**Computed band gap, ionisation energy and electron affinity of films with (11-20) faces that contain phosphorus**

For 16 films with (11-20) faces that contain phosphorus, the band gap, ionisation energy and electron affinity given here come from PBEsol calculations run in Quantum ESPRESSO.

| crystal | crystal structure | film | band gap (eV) | ionisation energy (eV) | electron affinity (eV) |
|---|---|---|---|---|---|
| Al5As2P3(11-20) | R3m | 3.9 Å | 2.0 | 5.9 | 3.8 |
| GaIn4As2P3(11-20) | R3m | 4.2 Å | 1.7 | 5.3 | 3.7 |
| K2Be2AsP(11-20) | P-6m2 | 3.8 Å | 1.6 | 3.5 | 1.9 |
| GaInBP3(11-20) | P3m1 | 3.7 Å | 1.6 | 5.5 | 3.9 |
| Ga3In2As4P(11-20) | R3m | 4.1 Å | 1.6 | 5.3 | 3.7 |
| AlInP2(11-20) | R3m | 8.0 Å | 1.4 | 5.6 | 4.2 |
| Al2PN(11-20) | R3m | 6.9 Å | 1.3 | 5.3 | 4.0 |
| AlIn4P5(11-20) | R3m | 8.2 Å | 1.3 | 5.4 | 4.0 |
| AlIn4AsP4(11-20) | R3m | 8.3 Å | 1.3 | 5.3 | 4.0 |
| CsKZn2P2(11-20) | – | 8 Å, Cs at the surface | 1.3 | 3.0 | 1.8 |
| Al2Ga3P5(11-20) | R3m | 7.7 Å | 1.2 | 5.5 | 4.4 |
| AlGa2SbP2(11-20) | – | 8 Å, Sb at the surface | 0.8 | 5.0 | 4.2 |
| Al3P2N(11-20) | P3m1 | 5.4 Å | 0.7 | 5.4 | 4.7 |
| InBP2(11-20) | – | 7 Å, P at the surface | 0.5 | 5.0 | 4.5 |
| GaInAsP(11-20) | R3m | 6.1 Å | 0.3 | 5.1 | 4.8 |
| AlGa3AsP3(11-20) | R3m | 5.8 Å | 0.3 | 5.4 | 5.1 |

Crystals with a larger electron affinity mostly have a smaller band gap, though not without exception. Compare GaInBP3(11-20) with CsKZn2P2(11-20): the electron affinity is 3.9 eV against 1.8 eV, while the band gap is 1.6 eV against 1.3 eV, so the band gap of GaInBP3(11-20) is larger despite its larger electron affinity.